For 8 crystals that contain arsenic we calculated the minimum direct gaps with HSE06 in VASP. The values are set out in the following table. The crystal structures were relaxed beforehand with r2SCAN. The mean atomic mass is derived from the formula, not from the calculations.

| crystal | mean atomic mass (u) | minimum direct gap (eV) |
|---|---|---|
| BaHfAs2O8 (P-3m1) | 49.47 | 5.88 |
| Sr6BiAsN2 (Fm-3m) | 83.76 | 1.09 |
| Al2GaInSb3As (Pm) | 84.84 | 0.72 |
| GaAs (wurtzite) | 72.32 | 1.38 |
| Al2In3As3P2 (R3m) | 68.51 | 1.44 |
| Al4Sb3As (Amm2) | 68.52 | 1.17 |
| Al2GaSbAs2 (I-4m2) | 65.88 | 1.70 |
| SiPbAs2 (I-42d) | 96.28 | 0.49 |

A higher mean atomic mass tends to go with a smaller minimum direct gap, although not in every case. Compare GaAs with Al4Sb3As: mean atomic mass 72.32 u against 68.52 u, minimum direct gap 1.38 eV against 1.17 eV. Here the higher mean atomic mass comes with a larger minimum direct gap, contrary to the tendency.